For 12 crystals of two elements, we calculate the formation energy, density of states near the Fermi level and basal-plane Drude plasma energy with PBE, running the calculations in GPAW 26.7.0, and collect the results in the table below.

| crystal | formation energy (eV/atom) | DOS within 0.2 eV of the Fermi level (states/eV per atom) | basal-plane Drude plasma energy (eV) |
|---|---|---|---|
| TaAs2 (I4/mmm) | -0.2422 | 0.467 | 8.25 |
| IrRu (WC type) | -0.0237 | 0.965 | 8.01 |
| NiIr (P4/mmm) | 0.0497 | 1.274 | 7.38 |
| CuPt (P4/mmm) | -0.1180 | 0.899 | 6.76 |
| Co2Cu (CdI2 type) | 0.0741 | 0.698 | 6.46 |
| FePd (P4/mmm) | -0.0589 | 0.688 | 6.45 |
| NiAs (NiAs type) | -0.2750 | 0.598 | 6.27 |
| Pt2Si (I4/mmm) | -0.6883 | 0.255 | 5.91 |
| ScB2 (P6/mmm) | -0.8503 | 0.309 | 5.68 |
| IrTe2 (CdI2 type) | -0.2624 | 0.621 | 5.19 |
| SrAl4 (I4/mmm) | -0.2288 | 0.248 | 5.00 |
| PtTe2 (CdI2 type) | -0.3957 | 0.422 | 4.25 |

Where the basal-plane Drude plasma energy is higher, the density of states near the Fermi level tends to be higher too. Compare TaAs2 with Co2Cu. The basal-plane Drude plasma energy is higher for TaAs2, 8.25 eV against 6.46 eV, and still the density of states near the Fermi level of TaAs2 is lower: 0.467 states/eV per atom against 0.698 states/eV per atom. The basal-plane Drude plasma energy ranges from 4.25 eV for PtTe2 up to 8.25 eV for TaAs2.